**Density of states near the Fermi level and distance to the site's neighbours of point defects in crystals that contain gallium**

I calculated the density of states near the Fermi level and distance to the site's neighbours of 8 point defects in crystals that contain gallium with PBE, using CP2K, and the table lists the results.

<table>
<tr><th>crystal</th><th>crystal structure</th><th>defect</th><th>DOS within 0.4 eV of the Fermi level (states/eV per atom)</th><th>mean distance to neighbours (Å)</th></tr>
<tr><td>Al5Ga2</td><td>R-3m</td><td>20% Pb</td><td>0.423</td><td>3.25</td></tr>
<tr><td>GaInTe2</td><td>P4/mmm</td><td>25% Pb</td><td>0.450</td><td>3.16</td></tr>
<tr><td>NbGa3</td><td>I4/mmm</td><td>20% Mo</td><td>0.278</td><td>2.84</td></tr>
<tr><td>Hf2GaSb3</td><td>P-4m2</td><td>25% W</td><td>0.394</td><td>2.94</td></tr>
<tr><td>Ga3Pd7</td><td>C2/m</td><td>7.14% In</td><td>0.342</td><td>2.89</td></tr>
<tr><td>AlGaAsN</td><td>P3m1</td><td>25% Zn</td><td>0.140</td><td>1.99</td></tr>
<tr><td>Ga3Sb2As</td><td>P3m1</td><td>Zn-doped, cell of 24 atoms</td><td>0.142</td><td>2.63</td></tr>
<tr><td>GaInSbAs</td><td>P3m1</td><td>11.1% Sn</td><td>0.164</td><td>2.77</td></tr>
</table>

The distance to the site's neighbours ranges from 1.99 Å for AlGaAsN with 25% Zn to 3.25 Å for Al5Ga2 with 20% Pb. A higher density of states near the Fermi level mostly goes with a larger distance to the site's neighbours in this table. GaInTe2 with 25% Pb has a higher density of states near the Fermi level than Al5Ga2 with 20% Pb (0.450 states/eV per atom against 0.423 states/eV per atom), yet its distance to the site's neighbours is smaller: 3.16 Å against 3.25 Å. The density of states near the Fermi level hardly differs between AlGaAsN with 25% Zn (0.140 states/eV per atom) and Zn-doped Ga3Sb2As (0.142 states/eV per atom), yet the distance to the site's neighbours does: 1.99 Å against 2.63 Å. A mean distance to the site's neighbours of 2.46 Å for the 3 crystals that contain arsenic stands against a mean of 3.02 Å for all others.